### A survey of films with (010) faces by calculated minimum direct gap and electron affinity

Calculations with r2SCAN+D3(BJ) in VASP 6.6.1 supply the minimum direct gap and electron affinity of the 7 films with (010) faces gathered in the following table. Before these calculations, the structures were relaxed with another method, PBEsol.

```
crystal         crystal structure                    film  minimum direct gap (eV)  electron affinity (eV)
MgCd3O4(010)                 Amm2                  13.0 Å                      0.8                     4.9
Al2BAs2P(010)                   –  11 Å, P at the surface                      1.1                     4.0
Ga3AsPN(010)                   Cm                   5.5 Å                      1.2                     4.5
Si2GeN4(010)               P2_1/m                   7.4 Å                      1.3                     4.8
GaInAs2(010)                   Cm                   8.3 Å                      1.4                     3.9
Al2InAsP2(010)               Imm2                  12.0 Å                      1.8                     4.4
SrCl2(010)                   Pnnm                  13.3 Å                      5.8                     2.1
```

Between SrCl2(010) and MgCd3O4(010) lies the full spread in electron affinity, from 2.1 eV to 4.9 eV. A larger minimum direct gap is, for the most part, accompanied by a smaller electron affinity. An exception appears with Si2GeN4(010) and Al2BAs2P(010). Although Si2GeN4(010) has the larger minimum direct gap (1.3 eV against 1.1 eV), its electron affinity of 4.8 eV is larger than the 4.0 eV of Al2BAs2P(010).